# Mean nearest-neighbour distance and formation energy for a set of crystals of space group Pm-3m that contain antimony

This file holds mean nearest-neighbour distance and formation energy for 7 crystals of space group Pm-3m that contain antimony. The values come from PBEsol calculations run in VASP. Note on mean atomic mass: it is derived from the formula alone.

```
crystal,mean nearest-neighbour distance (Å),formation energy (eV/atom),mean atomic mass (u)
AlIn3Sb4,2.9807,0.0395,107.31
YSc3Sb4,2.9491,-1.0067,88.85
Li3SbTe4,2.9417,-0.2857,81.62
Ag3SbTe4,2.9362,0.0782,119.47
Li12BiSb3,2.8145,-0.6316,41.10
Sc4SbAs3,2.7630,-1.2511,65.79
Mg3SbH3,2.6047,0.2298,28.24
```

The largest mean nearest-neighbour distance belongs to AlIn3Sb4 (2.9807 Å). The smallest mean nearest-neighbour distance belongs to Mg3SbH3 (2.6047 Å). Crystals with a larger mean nearest-neighbour distance mostly have a higher mean atomic mass as well. There are exceptions.

One exception is YSc3Sb4. It has a larger mean nearest-neighbour distance than Ag3SbTe4 (2.9491 Å against 2.9362 Å), but its mean atomic mass is lower (88.85 u against 119.47 u). Compare Li3SbTe4 (mean nearest-neighbour distance 2.9417 Å, mean atomic mass 81.62 u) with Ag3SbTe4 (mean nearest-neighbour distance 2.9362 Å, mean atomic mass 119.47 u). The mean nearest-neighbour distance is close, the mean atomic mass is clearly different.